Calculated mean nearest-neighbour distance and minimum optical phonon frequency for a set of crystals that contain gallium

The mean nearest-neighbour distance and minimum optical phonon frequency of 17 crystals that contain gallium were determined by SevenNet-l3i5+D3(BJ) calculations in SevenNet and are presented below.

| crystal | structure | mean nearest-neighbour distance (Å) | min. optical phonon at Γ (cm⁻¹) |
|---|---|---|---|
| YGaIn4N6 | P3 | 2.0906 | 92 |
| GaInSeS | P-6m2 | 2.4948 | 16 |
| GaInTe2 | P6_3mc | 2.6965 | 16 |
| GaIn4Sb5 | I-4 | 2.7415 | 38 |
| GaP | wurtzite | 2.3565 | 81 |
| Ga4Se3S | Pm | 2.4210 | 49 |
| InGaZnO4 | R3m | 1.9970 | 84 |
| Ga3SbO6 | R3 | 1.9910 | 122 |
| Sc2AlGaO6 | Cm | 1.9375 | 68 |
| Ga2InSb3 | P6_3mc | 2.6794 | 20 |
| ScGaIn4N6 | P3 | 2.0657 | 94 |
| GaInCdO4 | R3m | 2.0546 | 63 |
| Ga6SeS5 | Cm | 2.3524 | 55 |
| Ga4SbAs4P | Cm | 2.4456 | −27 |
| GaInSbP | Pmm2 | 2.5168 | 73 |
| Ba2TaGaO6 | Fm-3m | 2.1842 | 126 |
| MgGaInO4 | R3m | 1.9959 | 96 |

Crystals with a larger mean nearest-neighbour distance tend to have a lower minimum optical phonon frequency. This tendency is not without exceptions. Although Ba2TaGaO6 has the larger mean nearest-neighbour distance (2.1842 Å against 1.9375 Å for Sc2AlGaO6), its minimum optical phonon frequency of 126 cm⁻¹ is higher than that of Sc2AlGaO6, 68 cm⁻¹.

The comparison of Ga4Se3S with Ga4SbAs4P is instructive: the mean nearest-neighbour distance is practically equal (2.4210 Å versus 2.4456 Å), while the minimum optical phonon frequency differs clearly (49 cm⁻¹ versus −27 cm⁻¹). The largest mean nearest-neighbour distance in the table, 2.7415 Å, belongs to GaIn4Sb5, and the smallest, 1.9375 Å, to Sc2AlGaO6. Imaginary phonon frequencies are listed in the table as negative values. A structure that exhibits them cannot be regarded as stable in its present form.